Crystals that contain nickel: volume per atom, maximum zone-centre phonon frequency without LO shift and minimum optical phonon frequency

Listed below are 9 crystals that contain nickel together with their volume per atom, maximum zone-centre phonon frequency without LO shift and minimum optical phonon frequency. The values come from LDA calculations performed in CP2K.

```
crystal            volume per atom (Å³)  max. phonon at Γ, no LO shift (cm⁻¹)  min. optical phonon at Γ (cm⁻¹)
NiTe2 (CdI2 type)                 21.82                                226.00                            87.14
Ni4Te3Se (P4mm)                   18.61                                264.86                            36.47
NiAs (NiAs type)                  13.50                                316.97                           119.94
Al2Ni (CdI2 type)                 12.93                                371.59                           178.01
Al3Ni2Ag (P2/m)                   12.82                                361.20                           110.46
NiS (NiAs type)                   12.34                                311.10                            91.45
Ni3Sb (P6_3/mmc)                  12.20                                276.22                           103.94
AlNiCu (P3m1)                     11.61                                361.84                           113.51
NiO (P4_2/mmc)                     9.23                                694.82                           224.47
```

The volume per atom is largest for NiTe2 and smallest for NiO, with values of 21.82 Å³ and 9.23 Å³ respectively. A larger volume per atom usually goes with a lower maximum zone-centre phonon frequency without LO shift in this table. One departure concerns Al2Ni and Ni3Sb. The volume per atom is 12.93 Å³ for Al2Ni and 12.20 Å³ for Ni3Sb, while the maximum zone-centre phonon frequency without LO shift is 371.59 cm⁻¹ and 276.22 cm⁻¹ respectively, so the maximum zone-centre phonon frequency without LO shift of Al2Ni is higher despite the larger volume per atom.